Data brief: formation energy, density and mean nearest-neighbour distance of crystals of space group P4/mbm

For each of 6 crystals of space group P4/mbm, the table gives the formation energy, density and mean nearest-neighbour distance as calculated with MACE-MPA-0+D3(BJ) in MACE 0.3.16.

| crystal | formation energy (eV/atom) | density (g/cm³) | mean nearest-neighbour distance (Å) |
|---|---|---|---|
| SrZrO3 | -3.47 | 5.32 | 2.211 |
| SrHfO3 | -3.64 | 7.61 | 2.186 |
| SrTiO3 | -3.39 | 5.06 | 2.116 |
| NaTaO3 | -2.86 | 6.95 | 2.093 |
| NaSbO3 | -1.80 | 5.49 | 2.074 |
| LiTaO3 | -2.82 | 6.85 | 2.059 |

- Of all the entries, SrZrO3 has the largest mean nearest-neighbour distance, at 2.211 Å. The smallest mean nearest-neighbour distance, 2.059 Å, is found for LiTaO3.
- On the whole, the formation energy falls as the mean nearest-neighbour distance rises.
- For SrZrO3 and SrHfO3 the order is different: SrZrO3 has the larger mean nearest-neighbour distance (2.211 Å versus 2.186 Å), while its formation energy (-3.47 eV/atom) is higher than that of SrHfO3 (-3.64 eV/atom).